Below are electron affinity, mean nearest-neighbour distance and net spin moment per atom of 8 sheets that contain bromine, all computed with rev-vdW-DF2 using VASP.

| crystal | form | electron affinity (eV) | mean nearest-neighbour distance (Å) | net moment per atom (μB) |
|---|---|---|---|---|
| Ni2BrCl3 | 2 layers | 5.7 | 2.408 | 0.667 |
| CoBr2 | single layer | 6.0 | 2.567 | 1.000 |
| Cu2ReBr6 | 2 layers | 5.4 | 2.391 | 0.333 |
| CdNi2Br6 | 2 layers | 5.5 | 2.567 | 0.444 |
| FeBr3 | 2 layers | 6.5 | 2.531 | 1.249 |
| CrBr3 | 3 layers | 4.9 | 2.503 | 0.750 |
| CrCoS2Br2 | single layer | 5.7 | 2.346 | 0.501 |
| NiSnBr6 | 2 layers | 5.5 | 2.555 | 0.250 |

The electron affinity and the mean nearest-neighbour distance show no clear relation in this table.